## Point defects in crystals that contain sulfur: defect formation energy, maximum shift of a host atom and maximum gap near the Fermi level

Calculations with PBE+D3(BJ) in the unnamed plane-wave code provided the defect formation energy, maximum shift of a host atom and maximum gap near the Fermi level of the 8 point defects in crystals that contain sulfur in the table.

```
crystal     crystal structure                                                                      defect  defect formation energy (eV)  max. shift of a host atom (Å)  max. gap near the Fermi level (eV)
Al2SeS                  P-6m2                                            S interstitial, cell of 73 atoms                         -1.21                          0.745                               1.257
LiH3CS3                Pna2_1                                                 C vacancy, cell of 63 atoms                         -0.34                          1.840                               1.666
Hf2Se3S                  P3m1                           S-on-Hf antisite (next to 6 Se), cell of 24 atoms                          5.27                          0.111                               0.320
WSeS                     C2/m                                           Se interstitial, cell of 25 atoms                          2.98                          2.956                               0.611
GaS                      R-3m  S interstitial, +2.4% biaxial strain in the (0001) plane, cell of 53 atoms                          1.32                          1.034                               0.908
Ga2In2Se3S               P3m1  Se-on-S antisite, +1% biaxial strain in the (0001) plane, cell of 32 atoms                          0.14                          0.047                               0.252
HfSn2SeS5                P3m1                           Hf-on-Sn antisite (next to 6 S), cell of 36 atoms                         -2.84                          0.018                               0.224
Al6Se5S                    Cm                                  Al vacancy (site 6 of 6), cell of 35 atoms                          2.39                          1.196                               1.403
```

Of the crystals in the table, the C vacancy in LiH3CS3 has the largest maximum gap near the Fermi level (1.666 eV) and the Hf-on-Sn antisite in HfSn2SeS5 the smallest maximum gap near the Fermi level (0.224 eV). The maximum shift of a host atom tends to increase with the maximum gap near the Fermi level: crystals whose maximum gap near the Fermi level is larger mostly have a larger maximum shift of a host atom. Compared with the Se interstitial in WSeS, the S interstitial in Al2SeS has a larger maximum gap near the Fermi level (1.257 eV against 0.611 eV) and nevertheless a smaller maximum shift of a host atom (0.745 Å against 2.956 Å).

The defects are treated as neutral. Defect energies are given with respect to exchange of atoms with the pure elements.